The following data cover 10 silicon vacancies. For each, the table gives the maximum shift of a host atom, outward shift of the neighbours and density of states near the Fermi level, calculated with PBEsol in VASP.

| crystal | crystal structure | defect | max. shift of a host atom (Å) | mean outward shift of neighbours (Å) | DOS within 0.4 eV of the Fermi level (states/eV per atom) |
|---|---|---|---|---|---|
| HfTiNb2Si4 | R3m | Si vacancy (next to 3 Hf and 3 Ti), cell of 31 atoms | 0.07 | 0.0 | 0.58 |
| NaAlSi | P4/nmm | Si vacancy, +0.75% biaxial strain in the (001) plane, cell of 23 atoms | 0.05 | 0.0 | 0.21 |
| Si7Sn | P3m1 | Si vacancy (site 6 of 7), cell of 31 atoms | 2.11 | −0.6 | 0.17 |
| Si3GeSn2 | P3m1 | Si vacancy (next to 3 Ge and 1 Si), cell of 23 atoms | 1.92 | −0.5 | 0.21 |
| YSi2 | P6/mmm | Si vacancy, cell of 23 atoms | 0.17 | −0.2 | 0.46 |
| Si2GeC | P6_3mc | Si vacancy (3-fold site), cell of 31 atoms | 1.91 | 0.1 | 0.19 |
| Si3Sn2 | R3m | Si vacancy (site 2 of 6), cell of 29 atoms | 0.49 | −0.4 | 0.21 |
| Pd2Si | P-62m | Si vacancy (site 2 of 2), cell of 26 atoms | 0.22 | 0.0 | 0.35 |
| Si8GeC3 | P3m1 | Si vacancy (site 8 of 8), cell of 35 atoms | 0.49 | −0.4 | 0.20 |
| WSiC2 | P6_3mc | Si vacancy, cell of 31 atoms | 0.39 | 0.3 | 0.36 |

Broadly, the maximum shift of a host atom moves against the density of states near the Fermi level: a higher density of states near the Fermi level mostly goes with a smaller maximum shift of a host atom. One exception is the Si vacancy in WSiC2. Its density of states near the Fermi level is higher than that of the Si vacancy in NaAlSi (0.36 states/eV per atom against 0.21 states/eV per atom), yet its maximum shift of a host atom is larger (0.39 Å against 0.05 Å). Averaged over the 3 crystals that contain tin, the density of states near the Fermi level is 0.20 states/eV per atom, compared with 0.34 states/eV per atom for the rest.